## Computed elastic constant C44, formation energy and Young's modulus for crystals of space group P4/mmm

For 16 crystals of space group P4/mmm, the elastic constant C44, formation energy and Young's modulus given below were calculated at the r2SCAN level using the unnamed code.

```
crystal     C44 (GPa)  formation energy (eV/atom)  Young's modulus (GPa)
Ta3NbC4        183.81                       -0.73                    539
TiMoC2         195.43                       -0.55                    536
TaCrC2         161.14                       -0.36                    491
CuIr2W         170.21                       -0.11                    347
TiAlC2         103.01                       -0.21                    304
Ta2RuW          93.81                       -0.32                    290
TaAlCo2        127.26                       -0.30                    273
Ba3ZrHf2O9      96.22                       -3.64                    264
Ca2ZrTiO6       81.74                       -3.37                    254
Al5AgWMo       101.20                       -0.10                    247
TiAl2Rh        115.70                       -0.69                    190
HfZn2Ga         82.41                       -0.38                    188
Nb3Al5         106.79                       -0.38                    178
Ta2CuW          55.95                        0.04                    175
Ti2AlRu         83.89                       -0.56                    162
BaSrBiCl        10.54                       -1.76                     44
```

No clear relation between elastic constant C44 and formation energy is evident in this table.